# Results for crystals of three elements: elastic constant C12, maximum zone-centre phonon frequency without LO shift, volume per atom and band gap

For 9 crystals of three elements, the table gives the elastic constant C12, maximum zone-centre phonon frequency without LO shift, volume per atom and band gap as calculated with LDA in CP2K.

| crystal | C12 (GPa) | max. phonon at Γ, no LO shift (cm⁻¹) | volume per atom (Å³) | band gap (eV) |
|---|---|---|---|---|
| ScInN2 (R-3m) | 123.36 | 594.46 | 11.62 | 1.8 |
| Si3PbC4 (P3m1) | 99.83 | 915.49 | 11.66 | 0.8 |
| Cu2AgSn (P-6m2) | 116.31 | 277.99 | 16.93 | 0.0 |
| Bi2SeO2 (I4/mmm) | 80.68 | 441.81 | 18.14 | 0.3 |
| InNiSb (half-Heusler) | 73.29 | 163.33 | 19.29 | 0.0 |
| ZrSiTe (P4/nmm) | 51.41 | 340.45 | 20.48 | 0.0 |
| Al2Ge2Te5 (P-3m1) | 32.11 | 294.11 | 25.99 | 0.0 |
| Ca3SbCl3 (Pm-3m) | 10.58 | 274.55 | 28.03 | 1.5 |
| CsKTe (half-Heusler) | 10.70 | 90.49 | 49.36 | 1.8 |

Of the crystals in the table, ScInN2 has the highest elastic constant C12, 123.36 GPa, and Ca3SbCl3 the lowest elastic constant C12, 10.58 GPa. Crystals with a higher elastic constant C12 tend to have a smaller volume per atom, though not without exception. Cu2AgSn and Si3PbC4 go against this tendency: Cu2AgSn has the higher elastic constant C12 of the two (116.31 GPa against 99.83 GPa), yet its volume per atom, 16.93 Å³, is larger than that of Si3PbC4, 11.66 Å³. Ca3SbCl3 and CsKTe have nearly the same elastic constant C12, 10.58 GPa and 10.70 GPa, but clearly different volume per atom: 28.03 Å³ against 49.36 Å³. Measured volumes are generally a little larger than those from LDA, so densities from LDA are slightly too high.